## Mean nearest-neighbour distance, minimum direct gap, minimum optical phonon frequency and bulk modulus across a set of crystals that contain aluminium

Here we look at 13 crystals that contain aluminium. For each one, the mean nearest-neighbour distance, minimum direct gap, minimum optical phonon frequency and bulk modulus were computed with PBE, using VASP 6.6.1, and the results are collected in the table.

| crystal | mean nearest-neighbour distance (Å) | minimum direct gap (eV) | min. optical phonon at Γ (cm⁻¹) | bulk modulus (GPa) |
|---|---|---|---|---|
| ScAlO3 (R3m) | 1.9280 | 4.3 | 199.06 | 192.71 |
| AlInO3 (R3m) | 1.9561 | 2.3 | 176.80 | 183.10 |
| ScAl2GaN4 (P4mm) | 2.0217 | 0.8 | 141.55 | 212.97 |
| Al2GaAsN2 (P2_1) | 2.0223 | 2.0 | 114.65 | 129.17 |
| YAlO3 (R32) | 2.0250 | 4.2 | 123.72 | 171.31 |
| AlGa2P2N (Cm) | 2.0973 | 0.4 | 111.43 | 96.43 |
| AlGaAg2S4 (I-4) | 2.3560 | 1.4 | 36.17 | 62.31 |
| Al4GaP5 (I-4m2) | 2.3830 | 1.7 | 87.22 | 81.52 |
| AlGa2As2P (P3m1) | 2.4317 | 0.8 | 62.01 | 67.84 |
| AlInS3 (R-3) | 2.4487 | 1.5 | 70.11 | 81.35 |
| Al3Sb2P (I-4m2) | 2.5635 | 0.8 | 61.66 | 57.91 |
| Al4Sb3As (P-43m) | 2.5941 | 0.9 | 69.11 | 52.98 |
| Al3InSb4 (Pmm2) | 2.7156 | 0.7 | 44.62 | 46.14 |

Sort the rows by minimum optical phonon frequency and the bulk modulus mostly climbs along with it, so a higher minimum optical phonon frequency usually means a higher bulk modulus. Not every pair follows this rule. Al4Sb3As has a higher minimum optical phonon frequency than AlGaAg2S4 (69.11 cm⁻¹ against 36.17 cm⁻¹), yet its bulk modulus is lower: 52.98 GPa against 62.31 GPa. Group the crystals by whether they contain oxygen. The 3 that do have a mean minimum optical phonon frequency of 166.53 cm⁻¹, the others one of 79.85 cm⁻¹. For minimum optical phonon frequency, the table runs from 36.17 cm⁻¹ for AlGaAg2S4 up to 199.06 cm⁻¹ for ScAlO3. It is worth remembering that not all of these crystals may be possible to make. Calculations like these cannot tell us that, and some exist only on paper.